The unnamed code was used with PBEsol for all entries. The table holds work function, mean nearest-neighbour distance and maximum atomic spin moment. It covers 12 films that contain rhodium.

| crystal | crystal structure | film | work function (eV) | mean nearest-neighbour distance (Å) | max. spin moment of an atom (μB) |
|---|---|---|---|---|---|
| AlCoRh2(100) | – | 8 Å, Al at the surface | 4.9 | 2.52 | 1.67 |
| Ti3Mn3Rh3SiGe2(110) | – | 13 Å, Si at the surface | 4.5 | 2.51 | 2.70 |
| CoRh4(311) | – | 11 Å, Co at the surface | 4.6 | 2.55 | 1.91 |
| TiMnRhGe(110) | F-43m | 12.6 Å | 4.5 | 2.52 | 2.80 |
| CoNiRh2(100) | – | 8 Å, Ni at the surface | 5.2 | 2.50 | 1.89 |
| Ti2Co3Rh3(111) | – | 8 Å, Rh at the surface | 5.1 | 2.48 | 0.47 |
| CsKRhF6(10-10) | – | 10 Å, Cs at the surface | 4.4 | 2.12 | 0.53 |
| CoPt2Rh(010) | C2/m | 6.7 Å | 4.9 | 2.54 | 2.06 |
| RbKRhF6(10-10) | – | 10 Å, Rb at the surface | 4.9 | 2.11 | 0.53 |
| CoRh(100) | – | 8 Å, Co at the surface | 5.2 | 2.47 | 1.90 |
| Co2Rh(10-10) | P-3m1 | 6.7 Å | 5.0 | 2.44 | 1.89 |
| K2RhF6(10-10) | – | 10 Å, K at the surface | 5.3 | 2.10 | 0.52 |

There is a trend here. Where the mean nearest-neighbour distance is larger, the maximum atomic spin moment is mostly larger as well. AlCoRh2(100) and CoRh(100) break this trend. AlCoRh2(100) has the larger mean nearest-neighbour distance of the two, 2.52 Å against 2.47 Å. Yet its maximum atomic spin moment is smaller: 1.67 μB against 1.90 μB. Compare AlCoRh2(100) with Ti3Mn3Rh3SiGe2(110). The mean nearest-neighbour distance is almost equal, 2.52 Å against 2.51 Å. The maximum atomic spin moment is not: 1.67 μB against 2.70 μB. CoRh4(311) has the largest mean nearest-neighbour distance in the table, at 2.55 Å. K2RhF6(10-10) has the smallest, at 2.10 Å.